## Crystals of space group Pm: longitudinal speed of sound and bulk modulus

I ran MACE-MPA-0 calculations in MACE 0.3.16 for 17 crystals of space group Pm, and the table collects the resulting longitudinal speed of sound and bulk modulus. The mean atomic mass column comes from the chemical formula alone, not from the calculations.

```
crystal       mean atomic mass (u)  longitudinal speed of sound (km/s)  bulk modulus (GPa)
PtIr3Si2Ge2                 121.65                               4.801              195.67
MgHfFe2Re2                  114.48                               4.569              165.24
Ti5Ni4Pt4Ge3                 92.02                               4.273              140.88
Al3Ga2InSb6                  88.81                               4.103               48.94
NiCu3Ag2Sn2                  87.81                               3.696               93.44
ZrHf2NiSi4                   77.40                               5.211              136.86
Ni4SiSn3                     77.37                               4.186               98.24
CoPd3Si2Ge2                  72.45                               5.078              137.89
HfTiNb4Mn2P4                 69.31                               5.864              166.80
Al7BSb4As4                   61.65                               4.812               61.04
HfV2NiSi4                    56.43                               5.643              155.91
Ti7IrSi8                     47.00                               6.724              145.55
Al2Ga2SbN3                   44.65                               4.807               67.00
HfTi2VO8                     37.76                               6.219              103.56
ScAl2GaN4                    28.08                               8.243              158.44
Mg3CoO4                      24.48                               7.544              126.10
CuSiH2O4                     19.71                               6.069               76.79
```

On the whole, the longitudinal speed of sound goes down as the mean atomic mass goes up: where the mean atomic mass is higher, the longitudinal speed of sound is usually lower. PtIr3Si2Ge2 and NiCu3Ag2Sn2 are a case where the trend breaks. Although PtIr3Si2Ge2 has the higher mean atomic mass, at 121.65 u versus 87.81 u, its longitudinal speed of sound is higher, at 4.801 km/s versus 3.696 km/s. The mean longitudinal speed of sound is 6.611 km/s for the 3 crystals that contain oxygen and 5.144 km/s for all the others.